The effective hole mass and longitudinal speed of sound of crystals of space group R3m from calculation

For 8 crystals of space group R3m, the effective hole mass and longitudinal speed of sound given below were calculated with PBE in VASP 6.6.1. The mean atomic mass is independent of the calculations, being determined by the formula.

<table>
<tr><th>crystal</th><th>hole mass (mₑ)</th><th>mean atomic mass (u)</th><th>longitudinal speed of sound (km/s)</th></tr>
<tr><td>TaCu3SeS3</td><td>0.78</td><td>68.3</td><td>3.67</td></tr>
<tr><td>NbCu3SeS3</td><td>0.76</td><td>57.3</td><td>4.00</td></tr>
<tr><td>Ga7As2P5</td><td>0.16</td><td>56.6</td><td>5.59</td></tr>
<tr><td>VCu3SeS3</td><td>0.70</td><td>52.1</td><td>4.16</td></tr>
<tr><td>GaAlP2</td><td>0.26</td><td>39.7</td><td>6.79</td></tr>
<tr><td>Zn3Ga2O6</td><td>0.91</td><td>39.2</td><td>6.16</td></tr>
<tr><td>Al4InP5</td><td>0.37</td><td>37.8</td><td>6.86</td></tr>
<tr><td>Sc2AlGaN4</td><td>0.64</td><td>30.3</td><td>8.81</td></tr>
</table>

The longitudinal speed of sound broadly decreases as the mean atomic mass increases across the table. Ga7As2P5 is an exception: its mean atomic mass is higher than that of VCu3SeS3 (56.6 u against 52.1 u), yet its longitudinal speed of sound is higher (5.59 km/s against 4.16 km/s).